# Calculated change in volume per atom, distance to the site's neighbours and density of states near the Fermi level of point defects in crystals that contain indium

This table collects the change in volume per atom, distance to the site's neighbours and density of states near the Fermi level of 12 point defects in crystals that contain indium. Each value was calculated in CP2K with PBE.

```
crystal     crystal structure                      defect  change in volume (%)  mean distance to neighbours (Å)  DOS within 0.4 eV of the Fermi level (states/eV per atom)
AlIn5Sb4N2                 Pm                      10% Ge                 -0.72                           1.9645                                                      0.233
Ti3InC                  Pm-3m                    16.7% Ta                  0.98                           2.1657                                                      0.790
In6PN5                   P3m1                    5.56% Sn                  0.54                           2.1693                                                      0.061
Al3InC3                 P-6m2  Pb-doped, cell of 28 atoms                  0.69                           2.2716                                                      0.291
In2SbP                    R3m                      25% Si                  0.20                           2.6137                                                      0.200
AlInBAs3                 P3m1  Hg-doped, cell of 24 atoms                 -1.15                           2.6142                                                      0.109
In2AsN                   P3m1                      25% Si                  6.82                           2.6151                                                      0.185
In3AsPN                  P3m1   S-doped, cell of 24 atoms                  4.65                           2.7428                                                      0.103
AgInTe2                   R3m  Mg-doped, cell of 28 atoms                  0.98                           2.8533                                                      0.223
InAg5Sn2                 Pmm2                    12.5% Ga                 -1.02                           2.9948                                                      0.303
Ti2InC               P6_3/mmc                      25% Ag                 -1.46                           3.0545                                                      0.505
GaInTe2                P4/mmm                      25% Pb                  2.24                           3.1581                                                      0.450
```

The largest change in volume per atom in the table belongs to In2AsN with 25% Si (6.82 %), the smallest to Ti2InC with 25% Ag (-1.46 %). Here the change in volume per atom varies without clear regard to the density of states near the Fermi level. Of the crystals in the table, 3 contain arsenic. Their mean change in volume per atom is 3.44 %, against 0.27 % for the others.